Here we collect calculated density and volume per atom for 8 crystals of space group P4/mmm that contain oxygen. The calculations used MACE-MPA-0+D3(BJ) and were run in MACE 0.3.16. No calculation was needed for the mean atomic mass, since it follows from the formula.

| crystal | density (g/cm³) | mean atomic mass (u) | volume per atom (Å³) |
|---|---|---|---|
| MgHfAl2O6 | 6.2 | 35.28 | 9.5 |
| Sr2TiSnO6 | 5.7 | 43.78 | 12.8 |
| BaCaHf2O6 | 7.4 | 63.04 | 14.1 |
| ZrTi2Pb3O9 | 8.0 | 63.50 | 13.1 |
| ZrTiPb2O6 | 8.0 | 64.95 | 13.5 |
| Ti2SnPb3O9 | 8.5 | 65.34 | 12.8 |
| BaSrHf2O6 | 7.9 | 67.79 | 14.3 |
| Ba2HfPbO6 | 8.2 | 75.63 | 15.3 |

Of all the crystals listed, Ba2HfPbO6 has the largest volume per atom, at 15.3 Å³. The smallest value belongs to MgHfAl2O6, at 9.5 Å³. The volume per atom and the mean atomic mass tend to go together in this table: a larger volume per atom usually comes with a higher mean atomic mass. BaCaHf2O6 and Ti2SnPb3O9 go against this trend. BaCaHf2O6 has the larger volume per atom of the two (14.1 Å³ against 12.8 Å³), yet its mean atomic mass (63.04 u) is lower than that of Ti2SnPb3O9 (65.34 u). Of the crystals in the table, 3 contain barium. Their mean volume per atom is 14.6 Å³, while the others average 12.3 Å³.